**Comparing minimum optical phonon frequency, mean nearest-neighbour distance, Young's modulus and elastic constant C12 across crystals of space group F-43m that contain silicon**

Below are 10 crystals of space group F-43m that contain silicon. Their minimum optical phonon frequency, mean nearest-neighbour distance, Young's modulus and elastic constant C12 come from calculations with MACE-MPA-0, run in MACE.

```
crystal    min. optical phonon at Γ (cm⁻¹)  mean nearest-neighbour distance (Å)  Young's modulus (GPa)  C12 (GPa)
SiSn6O8                                −47                                1.961                  28.86       21.6
SiGe6O8                                −86                                1.834                  56.41       40.8
SnSiO4                                −132                                1.671                  70.34       92.7
Cd4SiSnO8                               49                                1.963                  96.06      102.5
MnFePdSi                               166                                2.544                 132.68      138.7
FeCoIrSi                               171                                2.525                 163.54      229.9
Mg4HfSiO8                              141                                1.889                 178.55      112.0
SiCO4                                 −202                                1.412                 187.91      156.9
MnCoOsSi                               191                                2.514                 256.94      172.3
MnCoRuSi                               215                                2.512                 266.74      159.8
```

For the minimum optical phonon frequency, the two ends of the range are MnCoRuSi and SiCO4. MnCoRuSi sits at the top with 215 cm⁻¹, and SiCO4 sits at the bottom with −202 cm⁻¹. Sorting the rows by mean nearest-neighbour distance reveals a pattern. Crystals whose mean nearest-neighbour distance is larger tend to have a minimum optical phonon frequency that is higher, though not in every case. The tendency does not hold everywhere. Take MnFePdSi and MnCoRuSi. The mean nearest-neighbour distance of MnFePdSi is 2.544 Å and that of MnCoRuSi is 2.512 Å, so MnFePdSi has the larger mean nearest-neighbour distance. Even so, the minimum optical phonon frequency of MnFePdSi is lower than that of MnCoRuSi, 166 cm⁻¹ compared with 215 cm⁻¹. Of the crystals in the table, 6 contain oxygen. These have a mean minimum optical phonon frequency of −46 cm⁻¹. The other crystals have a mean of 186 cm⁻¹.

Read the negative entries with care. Each one marks an imaginary frequency, so the structure, as given, is not stable.